# Calculated distance to the site's neighbours and maximum gap near the Fermi level for point defects in crystals that contain sulfur

The following data cover 15 point defects in crystals that contain sulfur. For each, the table gives the distance to the site's neighbours and maximum gap near the Fermi level, calculated with r2SCAN in VASP 6.6.1.

| crystal | crystal structure | defect | mean distance to neighbours (Å) | max. gap near the Fermi level (eV) |
|---|---|---|---|---|
| Mg3Se2S | I-4m2 | 10% Sb | 2.77 | 1.657 |
| Sr2GeS4 | P2_1/m | Ca-doped, cell of 28 atoms | 2.99 | 2.779 |
| Mg2SeS | P-4m2 | Sb-doped, cell of 32 atoms | 2.75 | 1.868 |
| ZnCu2GeSe2S2 | Pmn2_1 | 12.5% I | 2.70 | 0.316 |
| ZrSn2S6 | – | 5.56% P, sheet | 2.64 | 0.813 |
| MgZn4S5 | R3m | 6.67% P | 2.44 | 1.660 |
| SiS2 | I-42d | Sb-doped, cell of 24 atoms | 2.50 | 1.221 |
| ZnCd3Se2S2 | P3m1 | I-doped, cell of 32 atoms | 2.98 | 1.030 |
| Cd8SeS7 | Cmmm | Br-doped, cell of 32 atoms | 2.90 | 0.404 |
| HfSeS | – | 25% I, sheet | 2.99 | 1.071 |
| MoSeS | – | 8.33% Bi, sheet | 2.75 | 0.335 |
| HfS2 | – | As-doped, sheet, cell of 36 atoms | 2.67 | 1.310 |
| InAgS2 | Pna2_1 | Br-doped, cell of 32 atoms | 2.90 | 0.853 |
| Pb2SO5 | C2/m | 25% In | 2.45 | 0.981 |
| MgCd5S6 | P3m1 | As-doped, cell of 36 atoms | 2.59 | 1.383 |

Of the crystals listed, Ca-doped Sr2GeS4 has the largest maximum gap near the Fermi level, at 2.779 eV, and ZnCu2GeSe2S2 with 12.5% I has the smallest maximum gap near the Fermi level, at 0.316 eV. No clear connection between the distance to the site's neighbours and the maximum gap near the Fermi level can be seen in these data. Although the distance to the site's neighbours of Ca-doped Sr2GeS4 (2.99 Å) is close to that of I-doped ZnCd3Se2S2 (2.98 Å), their maximum gaps near the Fermi level are well apart, at 2.779 eV and 1.030 eV.